### Data for crystals that contain selenium: minimum direct gap and effective electron mass

Below are 18 crystals that contain selenium with their minimum direct gap and effective electron mass. All values are calculated, with r2SCAN in VASP 6.6.1. I had relaxed the crystal structures with rev-vdW-DF2 before these calculations.

| crystal | minimum direct gap (eV) | electron mass (mₑ) |
|---|---|---|
| Mo4Te6SeS (Pm) | 0.93 | 0.6 |
| HfPtSe2S2 (Pm) | 0.91 | 0.5 |
| PtSn2Se5S (Cm) | 1.14 | 0.5 |
| W2TeSe3 (P3m1) | 1.19 | 0.5 |
| GeSn4Se8S2 (P3m1) | 0.74 | 0.5 |
| MgPbSeS (P6_3mc) | 2.39 | 0.4 |
| Pb4TeSe2S (Pm) | 0.61 | 0.4 |
| BePbSeS (P6_3mc) | 1.92 | 0.4 |
| ZnPbSeS (P6_3mc) | 1.72 | 0.3 |
| CdPbSeS (P6_3mc) | 1.70 | 0.3 |
| Sn3Se5S (P3m1) | 1.08 | 0.3 |
| Ge4TeSeS2 (Pm) | 0.90 | 0.3 |
| Pb4TeSeS2 (Pmm2) | 0.61 | 0.3 |
| Mg2CdSn5Se8 (Pm) | 0.93 | 0.3 |
| Sn4TeSeS2 (Pm) | 0.96 | 0.3 |
| HgPbSeS (P6_3mc) | 1.07 | 0.3 |
| PbSe (Cmcm) | 1.13 | 0.1 |
| SnPb2TeSe2 (P3m1) | 0.46 | 0.1 |

The minimum direct gap of MgPbSeS, 2.39 eV, is the largest in the table, and that of SnPb2TeSe2, 0.46 eV, is the smallest. Sorting the crystals by minimum direct gap does not bring their effective electron mass into any recognisable order. Down the group, each replacement lowers the minimum direct gap: ZnPbSeS 1.72 eV, CdPbSeS 1.70 eV, HgPbSeS 1.07 eV. The 7 crystals that contain tellurium have a mean minimum direct gap of 0.81 eV, the others one of 1.34 eV.